## Point defects in crystals that contain molybdenum: maximum gap near the Fermi level and maximum atomic spin moment

Let us work through a set of 7 point defects in crystals that contain molybdenum. Their maximum gap near the Fermi level and maximum atomic spin moment were calculated with VASP at the HSE06 level and are listed below. Keep in mind that the geometries come from an earlier relaxation with r2SCAN.

```
crystal   crystal structure                             defect  max. gap near the Fermi level (eV)  max. spin moment of an atom (μB)
MoSe2                     –                       25% V, sheet                                 0.6                              1.14
SrMoO4               I4_1/a         Ti-doped, cell of 24 atoms                                 2.8                              0.69
MgMoO4                 P2/c         Ag-doped, cell of 24 atoms                                 1.3                              0.54
Zn3MoN4              Pmn2_1          C-doped, cell of 32 atoms                                 1.9                              0.28
WMoSe2S2                  –  Bi-doped, sheet, cell of 36 atoms                                 1.2                              0.21
Mo2SeS3                   –                     8.33% P, sheet                                 1.3                              0.19
MoTe2                     –                    7.14% As, sheet                                 1.1                              0.14
```

The maximum gap near the Fermi level and the maximum atomic spin moment do not seem to follow each other here in any clear way. The largest maximum gap near the Fermi level in the table belongs to Ti-doped SrMoO4 (2.8 eV). The smallest belongs to MoSe2 with 25% V (0.6 eV). Among the crystals, 3 contain selenium. Their maximum gap near the Fermi level averages 1.0 eV, and that of the other crystals averages 1.8 eV.